# Table of density of states near the Fermi level, minimum optical phonon frequency, Fermi velocity and mean nearest-neighbour distance for crystals that contain platinum

Calculations with r2SCAN in VASP gave the density of states near the Fermi level, minimum optical phonon frequency, Fermi velocity and mean nearest-neighbour distance of 7 crystals that contain platinum. The table shows the results.

\begin{tabular}{lrrrr}
\hline
crystal & DOS within 0.2 eV of the Fermi level (states/eV per atom) & min. optical phonon at Γ (cm⁻¹) & mean Fermi velocity (×10⁵ m/s) & mean nearest-neighbour distance (Å) \\
\hline
CoPtSi (half-Heusler) & 0.4 & 236.81 & 6.623 & 2.3673 \\
MnPtAs (half-Heusler) & 0.3 & 156.79 & 6.943 & 2.5952 \\
Ni3Pt (Cu3Au type) & 1.2 & 154.52 & 2.932 & 2.5625 \\
CuPtSb (half-Heusler) & 0.4 & 134.24 & 9.314 & 2.6384 \\
Pt3Rh (Cu3Au type) & 1.7 & 127.40 & 3.577 & 2.7648 \\
CuAgPt2 (P4/mmm) & 0.7 & 91.20 & 4.719 & 2.7331 \\
AgAu2Pt (F-43m) & 0.3 & 84.23 & 9.482 & 2.8028 \\
\hline
\end{tabular}

The lowest minimum optical phonon frequency belongs to AgAu2Pt (84.23 cm⁻¹). The highest belongs to CoPtSi (236.81 cm⁻¹). In most cases, a larger mean nearest-neighbour distance comes with a lower minimum optical phonon frequency. MnPtAs and Ni3Pt go against this trend. MnPtAs has the larger mean nearest-neighbour distance of the two, 2.5952 Å against 2.5625 Å. Yet its minimum optical phonon frequency is higher: 156.79 cm⁻¹ against 154.52 cm⁻¹.